Band gaps for a set of crystals that contain cadmium

For 12 crystals that contain cadmium, we calculated the band gaps with r2SCAN+rVV10, using the unnamed code. The results are collected in the table. Before these calculations, the structures had been relaxed with another method, r2SCAN. The mean atomic mass in the table is not a result of the calculations. It follows directly from the chemical formula.

| crystal | structure | band gap (eV) | mean atomic mass (u) |
|---|---|---|---|
| Cd2Pb2Te3Se | Pmmm | 0.00 | 137.62 |
| CdHg2Te2Se | P3m1 | 0.00 | 141.29 |
| CdSe | wurtzite | 1.05 | 95.69 |
| CdHClO | P6_3mc | 3.06 | 41.22 |
| MnCd3S4 | Pmm2 | 1.52 | 65.05 |
| Cd2Hg3Te3Se2 | Cm | 0.00 | 136.73 |
| Zn2CdHg3Se3S3 | P31m | 0.49 | 98.17 |
| Cd2Hg2Te3Se | Pmmm | 0.00 | 135.97 |
| Zn2Cd2HgS5 | R3m | 1.01 | 71.65 |
| Zn2CdTe2S | Cm | 1.15 | 88.40 |
| Zn2CdTe2O | Cm | 0.00 | 85.73 |
| Cd5TeSeS3 | R3m | 0.20 | 86.48 |

In most cases, the crystals whose mean atomic mass is higher are those whose band gap is smaller. Zn2CdHg3Se3S3 and Zn2CdTe2O go against this tendency. The mean atomic mass is 98.17 u for Zn2CdHg3Se3S3 and 85.73 u for Zn2CdTe2O, so it is higher for Zn2CdHg3Se3S3, but the band gap of Zn2CdHg3Se3S3 is larger: 0.49 eV compared with 0.00 eV.